Crystals that contain lanthanum, calculated density and minimum direct gap

The following table gives density and minimum direct gap for 10 crystals that contain lanthanum. These are calculated values, obtained with GPAW at the PBE level. Unlike the other columns, the mean atomic mass is fixed by the formula and not calculated.

```
crystal              density (g/cm³)  mean atomic mass (u)  minimum direct gap (eV)
LaAuO2 (R-3m)                    7.7                 91.97                     2.77
Ba2LaNbO6 (Fm-3m)                6.0                 60.25                     3.10
LaNbO4 (P2/c)                    5.9                 49.30                     3.62
NaLaZr2O6 (Fm-3m)                5.2                 44.03                     2.58
LaOF (half-Heusler)              6.0                 57.97                     4.88
LaYF6 (P2/m)                     4.3                 42.73                     6.59
LaTiSbO6 (P312)                  5.4                 44.95                     3.05
La2LuAlO6 (R3)                   6.7                 57.58                     4.23
NaLaTi2O6 (P4/mmm)               4.9                 35.36                     2.18
LaSc2AlO6 (P-3m1)                4.4                 35.18                     3.11
```

Of the crystals listed, LaAuO2 has the highest density (7.7 g/cm³) and LaYF6 the lowest (4.3 g/cm³). Crystals whose mean atomic mass is higher mostly show a higher density as well.

Compare Ba2LaNbO6 with La2LuAlO6: mean atomic mass 60.25 u against 57.58 u, density 6.0 g/cm³ against 6.7 g/cm³. Here the higher mean atomic mass comes with a lower density, contrary to the tendency. Ba2LaNbO6 is the less dense of the two despite its heavier atoms, because they take up more room: 16.7 Å³ per atom against 14.2 Å³ for La2LuAlO6.

Whether each of these crystals can actually be prepared is not shown by such calculations, and some of them are purely hypothetical.